Please find below the Young's modulus and elastic constant C12 of 11 crystals of space group P4/mmm, which I calculated with MACE-MPA-0 in MACE 0.3.16.

| crystal | Young's modulus (GPa) | C12 (GPa) |
|---|---|---|
| BaCa2PbSe | 35.18 | 11.6 |
| In5Ag | 13.19 | 31.5 |
| La2GaCu | 53.83 | 34.0 |
| Mn3Zn2Al | 167.71 | 51.4 |
| Fe2NiCu | 188.03 | 74.7 |
| LaPbB12 | 236.24 | 89.4 |
| KLaCr2O6 | 179.52 | 93.1 |
| Sr2HfPbO6 | 193.90 | 102.9 |
| Ti2MnCo | 194.07 | 105.7 |
| Nb2PtRu | 172.43 | 122.6 |
| FeCo2SnC | 247.10 | 130.4 |

At 247.10 GPa, the Young's modulus of FeCo2SnC is the highest in the table. That of In5Ag, at 13.19 GPa, is the lowest. There is a general tendency for the elastic constant C12 to be higher where the Young's modulus is higher. For LaPbB12 and Nb2PtRu the tendency is reversed. The Young's modulus is 236.24 GPa for LaPbB12 and 172.43 GPa for Nb2PtRu, while the elastic constant C12 is 89.4 GPa and 122.6 GPa, so that the elastic constant C12 of LaPbB12 is lower despite its higher Young's modulus.